Values of substitution energy, change in volume per atom and distance to the site's neighbours for 12 phosphorus-doped crystals that contain germanium are given below. They were computed with SevenNet using SevenNet-l3i5.

```
crystal   crystal structure                                                               defect  substitution energy (eV)  change in volume (%)  mean distance to neighbours (Å)
SiGeSn2                P3m1                                            P-doped, cell of 32 atoms                       0.1                 -0.15                            2.670
Ge3TeSeS                 Cm                                            P-doped, cell of 24 atoms                       0.8                 -1.91                            2.492
Si3Ge7                  R3m                                            P-doped, cell of 30 atoms                       0.2                 -0.36                            2.446
Ge                  diamond                                            P-doped, cell of 32 atoms                       0.1                 -0.46                            2.441
Si3Ge                  P3m1                                            P-doped, cell of 36 atoms                       0.2                 -0.16                            2.433
Si3Ge2C               I-4m2                                            P-doped, cell of 30 atoms                      -1.7                  3.62                            2.415
SiGe                   C2/m                                            P-doped, cell of 32 atoms                       0.2                  0.07                            2.408
Ge2SnC3                  Cc                                            P-doped, cell of 36 atoms                      -0.4                  3.25                            2.383
Si7Ge                    R3  P-doped, −1.5% biaxial strain in the (0001) plane, cell of 32 atoms                      -0.5                 -0.30                            2.359
GeSn3O8                Pmmm                                            P-doped, cell of 24 atoms                       5.1                  5.86                            2.353
Ge2N2O               Cmc2_1                                            P-doped, cell of 30 atoms                       4.1                  2.20                            2.239
SiGeO4               C222_1                                            P-doped, cell of 24 atoms                       4.9                  6.19                            2.223
```

The largest distance to the site's neighbours in the table is that of P-doped SiGeSn2 (2.670 Å), the smallest that of P-doped SiGeO4 (2.223 Å). The data show a general tendency for change in volume per atom to fall as distance to the site's neighbours rises. P-doped SiGeSn2 and P-doped Ge do not follow this tendency. The distance to the site's neighbours of P-doped SiGeSn2 is larger (2.670 Å vs. 2.441 Å), yet its change in volume per atom is larger than that of P-doped Ge (-0.15 % vs. -0.46 %). The tendency also fails for P-doped Si3Ge2C relative to P-doped Si7Ge. With distance to the site's neighbours values of 2.415 Å and 2.359 Å, P-doped Si3Ge2C has the larger distance to the site's neighbours, whereas its change in volume per atom of 3.62 % is larger than the value of -0.30 % for P-doped Si7Ge. Neutral defects only. Atoms added or removed are exchanged with the pure elements.